Here we look at 8 point defects in crystals that contain tin. For each of them the table gives the maximum gap near the Fermi level and substitution energy, calculated with optB88-vdW in CP2K.

| crystal | crystal structure | defect | max. gap near the Fermi level (eV) | substitution energy (eV) |
|---|---|---|---|---|
| SnC | wurtzite | Sb-doped, cell of 36 atoms | 1.19 | 2.0 |
| PtSnS4 | P-3m1 | Bi-doped, +2% biaxial strain in the (0001) plane, cell of 24 atoms | 0.41 | 1.1 |
| K2SnAs2S6 | P-3 | Mg-doped, cell of 33 atoms | 1.22 | -0.6 |
| SnSb2Te4 | R-3m | I-doped, cell of 28 atoms | 0.22 | -0.2 |
| BaSnS2 | P2_1/c | Sr-doped, cell of 32 atoms | 1.63 | 0.1 |
| BaAu2SnS4 | C222_1 | In-doped, cell of 32 atoms | 0.70 | 0.0 |
| Ga4SnO8 | C2/m | Pb-doped, cell of 26 atoms | 0.66 | 3.8 |
| YNbNi2Sn2 | R3m | Ca-doped, cell of 24 atoms | 0.32 | 1.0 |

Knowing the maximum gap near the Fermi level of a crystal here tells us little about its substitution energy. The mean substitution energy is 0.2 eV for the 4 crystals that contain sulfur, and 1.6 eV for those that do not.